Bulk modulus and lattice parameter a of crystals of the CsCl type

Calculations with optB88-vdW, run in CP2K 2026.2, provide the bulk modulus and lattice parameter a of the 15 crystals of the CsCl type listed below.

```
crystal  bulk modulus (GPa)   a (Å)
RuSi                 237.60  2.9511
TiRu                 220.47  3.0769
AlPt                 180.69  3.0938
InNi                 116.88  3.1634
WMo                  282.81  3.1695
HfRu                 199.65  3.2359
ScPt                 143.29  3.2935
HfZn                 114.69  3.3033
ZrZn                 106.46  3.3461
CdAg                  72.75  3.4102
ScAg                  83.27  3.4327
YAl                   63.79  3.6066
YCd                   60.85  3.7458
YIn                   59.85  3.7594
LaAg                  53.38  3.8396
```

As a rule, those crystals whose bulk modulus is higher have a lattice parameter a that is smaller. Not every crystal fits. WMo has a higher bulk modulus than TiRu (282.81 GPa against 220.47 GPa), but a larger lattice parameter a (3.1695 Å against 3.0769 Å).